Reflectance at 589 nm, volume per atom and formation energy of crystals that contain platinum

For 8 crystals that contain platinum, the table gives the reflectance at 589 nm, volume per atom and formation energy as calculated in VASP 6.6.1 at the PBEsol level.

| crystal | structure | reflectance at 589 nm (%) | volume per atom (Å³) | formation energy (eV/atom) |
|---|---|---|---|---|
| Co2CuPtO4 | P2/m | 48 | 9.866 | −0.93 |
| Cu2PdPtO4 | P2/m | 65 | 10.921 | −0.52 |
| TaPt | CsCl type | 82 | 16.552 | −0.29 |
| VPt8 | I4/mmm | 76 | 14.703 | −0.29 |
| NbPt | CsCl type | 70 | 16.544 | −0.28 |
| Ni6PtSn | P4/mmm | 68 | 12.032 | −0.14 |
| Ni3Pt | Cu3Au type | 71 | 11.663 | −0.07 |
| AgPt | P4/mmm | 67 | 15.717 | 0.06 |

There is a tendency for the reflectance at 589 nm to be higher when the volume per atom is larger. The tendency does not hold for AgPt and Ni3Pt. Although AgPt has a larger volume per atom (15.717 Å³ against 11.663 Å³), its reflectance at 589 nm of 67 % is lower than the 71 % of Ni3Pt. Likewise, the reflectance at 589 nm of NbPt is lower than that of VPt8 (70 % against 76 %), even though NbPt has the larger volume per atom, 16.544 Å³ against 14.703 Å³. The reflectance at 589 nm ranges from 48 % for Co2CuPtO4 to 82 % for TaPt.